Table of defect formation energy, outward shift of the neighbours and maximum shift of a host atom, calculated with PET-OMAD-S in UPET, covering 15 point defects in crystals that contain lithium.

| crystal | crystal structure | defect | defect formation energy (eV) | mean outward shift of neighbours (Å) | max. shift of a host atom (Å) |
|---|---|---|---|---|---|
| Li15Si4 | I-43d | Li vacancy (12-fold site), cell of 37 atoms | 1.35 | -0.06 | 0.16 |
| LiCu2P2 | I4/mmm | Cu-on-P antisite, cell of 25 atoms | 1.25 | 0.07 | 0.13 |
| Li2Mg3Au | P-3m1 | Li-on-Mg antisite (14-fold site), cell of 36 atoms | 0.14 | -0.03 | 0.14 |
| Li3Pb | Fm-3m | Pb vacancy, cell of 31 atoms | 1.19 | 0.02 | 0.22 |
| Li2InAg | F-43m | Li vacancy (next to 4 In and 4 Li), cell of 31 atoms | 0.88 | -0.11 | 0.14 |
| Li4Pd3Pt3B2 | P2_1 | Li-on-Pt antisite (site 1 of 3), cell of 24 atoms | 0.39 | 0.23 | 0.28 |
| Li4Cd2SnPb | R-3m | Sn vacancy, cell of 31 atoms | 1.10 | -0.04 | 0.07 |
| RbCaLi2Se4 | I4mm | Rb vacancy, cell of 31 atoms | 2.98 | 0.00 | 0.04 |
| Li2LaAl | Heusler | La-on-Al antisite, cell of 32 atoms | 1.13 | 0.20 | 0.48 |
| LiB2C4 | Cmmm | Li vacancy, cell of 27 atoms | 2.13 | 0.00 | 0.02 |
| LiAu2 | CdI2 type | Au vacancy, +1.2% biaxial strain in the (0001) plane, cell of 26 atoms | 0.51 | -0.03 | 0.05 |
| LiGa2Ir | I4/mmm | Li vacancy, +1.5% biaxial strain in the (001) plane, cell of 31 atoms | 0.81 | -0.05 | 0.11 |
| LiMgPt4 | P-6 | Mg-on-Li antisite, cell of 36 atoms | -0.26 | 0.02 | 0.08 |
| Li2Cu2TeSe | P4mm | Te vacancy, cell of 23 atoms | 2.27 | -0.13 | 0.28 |
| Li3Ga2 | R-3m | Ga-on-Li antisite (next to 7 Ga and 7 Li), cell of 35 atoms | 0.06 | 0.01 | 0.13 |

Of all entries, the Rb vacancy in RbCaLi2Se4 shows the highest defect formation energy (2.98 eV) and the Mg-on-Li antisite in LiMgPt4 the lowest (-0.26 eV). No clear trend links the defect formation energy to the outward shift of the neighbours here.